Calculated mean nearest-neighbour distance and formation energy of crystals that contain strontium

The table lists the mean nearest-neighbour distance and formation energy of 14 crystals that contain strontium, calculated with SevenNet-0 in SevenNet. Unlike the other columns, the mean atomic mass was derived from the chemical formula rather than from the calculations.

| crystal | mean nearest-neighbour distance (Å) | formation energy (eV/atom) | mean atomic mass (u) |
|---|---|---|---|
| SrPb3O4 (Pm-3m) | 2.628 | −1.4270 | 96.7 |
| SrZrHfPbO6 (I-4) | 2.204 | −2.9391 | 66.1 |
| SrCaTa2O6 (I-42m) | 2.150 | −2.8538 | 58.6 |
| SrNb2PbO6 (I-42m) | 2.188 | −2.3789 | 57.7 |
| Sr2CdPdO4 (P4/mmm) | 2.163 | −1.5706 | 57.3 |
| Sr2ZrPbO6 (I4/m) | 2.222 | −2.4920 | 57.0 |
| SrSnSO2 (P4/mmm) | 2.339 | −1.6275 | 54.1 |
| SrTi2PbO6 (P4/mmm) | 2.135 | −2.7571 | 48.7 |
| Sr3YSi8 (R32) | 2.630 | −0.3863 | 48.0 |
| SrSi2 (I4_1/amd) | 2.600 | −0.3874 | 47.9 |
| SrRuO3 (cubic perovskite) | 2.156 | −1.7683 | 47.3 |
| BaSrZrTiO6 (Pmm2) | 2.125 | −3.1997 | 46.0 |
| Ba2SrCaTi4O12 (I4mm) | 2.062 | −3.1445 | 39.3 |
| SrMgF4 (Cmc2_1) | 2.076 | −3.6917 | 31.3 |

The mean nearest-neighbour distance was largest for Sr3YSi8 (2.630 Å) and smallest for Ba2SrCaTi4O12 (2.062 Å). A tendency was seen for the mean nearest-neighbour distance to be larger in crystals with a higher formation energy. An exception was Sr2CdPdO4, whose formation energy of −1.5706 eV/atom exceeded the −2.4920 eV/atom of Sr2ZrPbO6, while its mean nearest-neighbour distance of 2.163 Å was smaller than the 2.222 Å of Sr2ZrPbO6.